For 8 crystals that contain titanium, we calculated the elastic constant C12, minimum optical phonon frequency and mean nearest-neighbour distance with PBEsol in the unnamed code, and the results are collected below.

```
crystal                C12 (GPa)  min. optical phonon at Γ (cm⁻¹)  mean nearest-neighbour distance (Å)
TiAgPt2 (P-6m2)           142.45                               52                                 2.70
Ti2Al2NiCu2Pt (P-4m2)      74.46                               68                                 2.57
TiMo3 (Pm-3n)             133.45                              122                                 2.57
TiVGe2 (P4/mmm)           174.05                               74                                 2.52
Ti2PdSi2 (P4/mbm)         111.31                              111                                 2.44
Ti2CoNi2Si4 (P3m1)        112.87                              106                                 2.35
TiAlN (I-4m2)             191.86                              145                                 2.01
HfTiN2 (R3m)              147.57                              140                                 2.01
```

On the whole, crystals with a larger mean nearest-neighbour distance have a lower minimum optical phonon frequency, though the trend is not strict. One exception is TiMo3 against Ti2CoNi2Si4: TiMo3 has the larger mean nearest-neighbour distance (2.57 Å against 2.35 Å), yet its minimum optical phonon frequency is higher, at 122 cm⁻¹ compared with 106 cm⁻¹.